For 12 crystals that contain manganese, the maximum atomic spin moment, volume per atom and density were calculated with PBEsol in GPAW. The values are collected in the following table. The calculations say nothing about whether these crystals can all be made. Some of them exist only on paper.

| crystal | structure | max. spin moment of an atom (μB) | volume per atom (Å³) | density (g/cm³) |
|---|---|---|---|---|
| MnW | P4/mmm | 0.724 | 13.2 | 15.063 |
| Nb4MnC2S4 | P2/m | 1.566 | 13.9 | 6.302 |
| Mn3Sn | P6_3/mmc | 1.599 | 13.3 | 8.866 |
| MnFeGe | P6_3/mmc | 2.203 | 11.8 | 8.610 |
| MnFeCo5Pt | Pmmm | 2.557 | 11.3 | 11.008 |
| MnCo3 | P4/mmm | 2.808 | 11.1 | 8.693 |
| MnNi3 | Cu3Au type | 2.963 | 10.8 | 8.880 |
| MnAs | zinc blende | 3.215 | 20.9 | 5.163 |
| MnRuAs | P-62m | 3.428 | 14.3 | 8.953 |
| CaMn4ZnSe8 | F-43m | 3.641 | 22.4 | 5.060 |
| MnPd3 | Cu3Au type | 3.722 | 14.4 | 10.819 |
| TiMnO3 | R-3 | 4.139 | 10.6 | 4.739 |

Within this set, the maximum atomic spin moment does not follow the volume per atom in any clear way. Among these crystals, CaMn4ZnSe8 has the largest volume per atom, at 22.4 Å³, and TiMnO3 the smallest, at 10.6 Å³.